In the table below are the distance to the site's neighbours and change in volume per atom of 9 point defects in crystals that contain aluminium. These values were not taken from elsewhere but calculated by us with PBEsol in VASP.

```
crystal     crystal structure                      defect  mean distance to neighbours (Å)  change in volume (%)
Sc2AlGaN4                 I-4                      25% Pb                           2.2984                   3.9
Al2AsP                  P-4m2                      25% Te                           2.6989                   2.5
Al2CuRh                  Pmm2  Ag-doped, cell of 24 atoms                           2.6552                   1.8
Al7Cu                    P2/m  Pb-doped, cell of 32 atoms                           2.9728                   3.1
Al3BAs4                  Amm2  Ge-doped, cell of 32 atoms                           2.5777                   3.1
AlIr                CsCl type  Si-doped, cell of 32 atoms                           2.5473                  -0.1
AlGaO3                   C2/m                    16.7% Cl                           2.7747                  65.7
Cr4AlCuSe8              F-43m                     6.25% I                           2.6740                   1.6
AlPt3                  P4/mbm                      25% Sn                           2.7814                   2.6
```

Of all the entries, AlGaO3 with 16.7% Cl shows the largest change in volume per atom, namely 65.7 %, and Si-doped AlIr the smallest, namely -0.1 %. Within this set, the distance to the site's neighbours does not follow the change in volume per atom in any recognisable way.